### Calculated maximum atomic spin moment, density of states near the Fermi level and distance to the site's neighbours of point defects in crystals that contain iron

Using PBEsol in VASP 6.6.1, we calculate the maximum atomic spin moment, density of states near the Fermi level and distance to the site's neighbours for each of 15 point defects in crystals that contain iron. The table shows the values.

```
crystal      crystal structure                      defect  max. spin moment of an atom (μB)  DOS within 0.4 eV of the Fermi level (states/eV per atom)  mean distance to neighbours (Å)
BaFe2PbO6               P4/mmm                     16.7% F                              2.81                                                       0.31                             2.19
SrFeO2                  P4/mmm  Ga-doped, cell of 32 atoms                              3.04                                                       0.40                             1.97
TiFe                 CsCl type                      25% Co                              0.56                                                       0.62                             2.53
Fe3Sn                 P6_3/mmc                      25% Pb                              2.25                                                       0.74                             2.73
FeSb2                   I4/mcm  Zn-doped, cell of 24 atoms                              1.74                                                       0.81                             2.85
MnFe2Ni9                  Cmmm                    11.1% Ag                              3.40                                                       0.81                             2.58
Fe3Co                     R-3m                    12.5% Ni                              2.42                                                       0.85                             2.44
Fe5Co4Ni                P4/mmm                      20% Cu                              2.69                                                       0.86                             2.45
InFeNi6                 P4/mmm                    8.33% Co                              2.75                                                       0.92                             2.60
Fe3CoNi8                  Pmmm                    12.5% Al                              2.82                                                       0.94                             2.50
MnFe2Ni5Pt4               P4mm                      20% Au                              3.43                                                       0.96                             2.68
GdScFe4                  F-43m  Zr-doped, cell of 24 atoms                              6.65                                                       1.04                             2.93
Fe2Ni9Pt                P4/mmm                    5.56% Cu                              2.82                                                       1.07                             2.49
Fe2Ni5Pt                  Cmmm                      25% Ru                              2.97                                                       1.10                             2.55
FeNi6Pt                 P4/mmm  Co-doped, cell of 32 atoms                              2.83                                                       1.19                             2.48
```

- Ga-doped SrFeO2 gives the smallest distance to the site's neighbours we find in this table, 1.97 Å, while Zr-doped GdScFe4 gives the largest distance to the site's neighbours, 2.93 Å.
- The density of states near the Fermi level does not follow the distance to the site's neighbours in any clear way in this set.
- A close match in distance to the site's neighbours (2.53 Å for TiFe with 25% Co, 2.55 Å for Fe2Ni5Pt with 25% Ru) does not carry over to the density of states near the Fermi level, which is 0.62 states/eV per atom for TiFe with 25% Co and 1.10 states/eV per atom for Fe2Ni5Pt with 25% Ru.